### Computed formation energy, density and mean nearest-neighbour distance for crystals that contain tin

The table holds 13 crystals that contain tin. It lists their formation energy, density and mean nearest-neighbour distance. VASP was used to compute these with TPSS.

```
crystal              structure  formation energy (eV/atom)  density (g/cm³)  mean nearest-neighbour distance (Å)
Y4HfTi2SnO14              C2/m                     -3.2832            5.904                                 2.06
Ca2SnPbO6               P4/mmm                     -1.8543            5.849                                 2.21
GeSnO4                  I4_1md                     -1.7079            6.379                                 1.93
CsSnI3        cubic perovskite                     -1.0633            4.201                                 3.41
Zr10AlSnPb6              P-31m                     -0.4092            9.434                                 2.92
MnNi2Sn                Heusler                     -0.2261            9.008                                 2.59
In4Au3Sn2                 P3m1                     -0.1616            9.693                                 2.87
MgAgSn            half-Heusler                     -0.1405            6.067                                 2.81
Ge3Sn                    P-3m1                      0.0471            5.243                                 2.53
SiGeSn2                  P-4m2                      0.0958            4.896                                 2.64
MnAg2Sn                Heusler                      0.1137            8.948                                 2.86
Sn3N4                    I-43d                      0.2544            6.604                                 2.08
SiSn2Pb                  P-4m2                      0.2566            5.915                                 2.73
```

The mean nearest-neighbour distance does not follow the density in any clear way here. Of all crystals here, In4Au3Sn2 has the highest density. Its value is 9.693 g/cm³. The lowest density is that of CsSnI3, at 4.201 g/cm³. 3 crystals contain germanium. Their mean density is 5.506 g/cm³. The mean for the others is 7.162 g/cm³. The density hardly differs between Y4HfTi2SnO14 and SiSn2Pb. It is 5.904 g/cm³ and 5.915 g/cm³. The mean nearest-neighbour distance is clearly different, at 2.06 Å and 2.73 Å.